Crystals of space group Fm-3m: maximum zone-centre phonon frequency without LO shift, formation energy and electronic permittivity

We calculated the maximum zone-centre phonon frequency without LO shift, formation energy and electronic permittivity of 9 crystals of space group Fm-3m. The method was PBE. The program was Quantum ESPRESSO 7.5. The results are collected in the table below. Calculations like these cannot tell us whether every one of these crystals can be made. Some of them exist only on paper.

```
crystal     max. phonon at Γ, no LO shift (cm⁻¹)  formation energy (eV/atom)  electronic relative permittivity
Cs2AgBiCl6                                   255                      -1.391                               4.0
Cs2NaLaCl6                                   262                      -2.209                               2.6
Cs2ScAgCl6                                   278                      -1.839                               3.4
Na2TiCl6                                     328                      -1.658                               3.5
Cs2SiF6                                      682                      -3.159                               2.0
Ba2ZrTiO6                                    744                      -3.191                               5.6
Ba2LaNbO6                                    773                      -2.994                               4.8
Ba2YNbO6                                     774                      -3.104                               4.8
Sr2TaAlO6                                    834                      -3.057                               4.3
```

A pattern appears when we sort by maximum zone-centre phonon frequency without LO shift. As the maximum zone-centre phonon frequency without LO shift becomes higher, the formation energy mostly becomes lower. Some crystals may break the pattern. Take Sr2TaAlO6 and Ba2ZrTiO6 as a counterexample. Their maximum zone-centre phonon frequency without LO shift values are 834 cm⁻¹ and 744 cm⁻¹. Their formation energy values are -3.057 eV/atom and -3.191 eV/atom. So Sr2TaAlO6 has the higher maximum zone-centre phonon frequency without LO shift, but its formation energy is higher.

Na2TiCl6 and Cs2NaLaCl6 give a further exception. Look first at the maximum zone-centre phonon frequency without LO shift. Na2TiCl6 has 328 cm⁻¹, and Cs2NaLaCl6 has 262 cm⁻¹. Now look at the formation energy. Na2TiCl6 has -1.658 eV/atom, and Cs2NaLaCl6 has -2.209 eV/atom. So the formation energy of Na2TiCl6 is higher, even though its maximum zone-centre phonon frequency without LO shift is higher. Take the 4 crystals that contain chlorine. Their formation energy averages -1.774 eV/atom. The other crystals average -3.101 eV/atom. The formation energy is highest for Cs2AgBiCl6. Its value is -1.391 eV/atom. The formation energy is lowest for Ba2ZrTiO6. Its value is -3.191 eV/atom.